Comparing volume per atom and density of states near the Fermi level across crystals of space group Imm2 that contain germanium

The following table covers 17 crystals of space group Imm2 that contain germanium. It shows their calculated volume per atom and density of states near the Fermi level, obtained with PBEsol in VASP 6.6.1. Keep in mind that the mean atomic mass is fixed by the formula. It is not an outcome of the calculations.

\begin{tabular}{lrrr}
\hline
crystal & volume per atom (Å³) & DOS within 0.2 eV of the Fermi level (states/eV per atom) & mean atomic mass (u) \\
\hline
GeSn2C7 & 11.331 & 0.136 & 39.41 \\
Ta2GeTe & 18.976 & 0.248 & 140.53 \\
GeSn3C2 & 19.413 & 0.102 & 75.46 \\
Ge4Sn2Pb3C & 27.377 & 0.182 & 116.16 \\
GeSn5C4 & 17.910 & 0.089 & 71.42 \\
Si2Ge3C & 17.606 & 0.099 & 47.68 \\
CrHg2Ge2 & 21.267 & 0.354 & 119.69 \\
Ba2Si3Ge & 25.447 & 0.316 & 71.92 \\
Si3GeC2 & 13.034 & 0.133 & 30.15 \\
Lu2Al2SiGe & 19.246 & 0.181 & 84.10 \\
GePb5C4 & 20.599 & 0.108 & 115.67 \\
NaLiAu2Ge2 & 18.750 & 0.261 & 94.86 \\
In2GeTe2S2 & 25.243 & 0.290 & 88.80 \\
Si4GeSnC4 & 13.032 & 0.142 & 35.17 \\
Si2GeSnC2 & 14.746 & 0.245 & 45.26 \\
Si5GeC4 & 11.815 & 0.097 & 26.11 \\
Ge9Sn & 23.890 & 0.032 & 77.24 \\
\hline
\end{tabular}

Sorting the rows by volume per atom reveals a pattern. Crystals whose volume per atom is larger tend to have a mean atomic mass that is higher, though not in every case. The tendency does not hold everywhere. Take Ba2Si3Ge and Ta2GeTe. The volume per atom of Ba2Si3Ge is 25.447 Å³ and that of Ta2GeTe is 18.976 Å³, so Ba2Si3Ge has the larger volume per atom. Even so, the mean atomic mass of Ba2Si3Ge is lower than that of Ta2GeTe, 71.92 u compared with 140.53 u. It helps to look at a subset. Among the crystals, 10 contain carbon. Their mean volume per atom is 16.686 Å³, against 21.831 Å³ for the remaining ones. A useful pair is Ta2GeTe and Lu2Al2SiGe. Their volume per atom is almost equal (18.976 Å³ and 19.246 Å³), but the mean atomic mass is 140.53 u for Ta2GeTe and 84.10 u for Lu2Al2SiGe.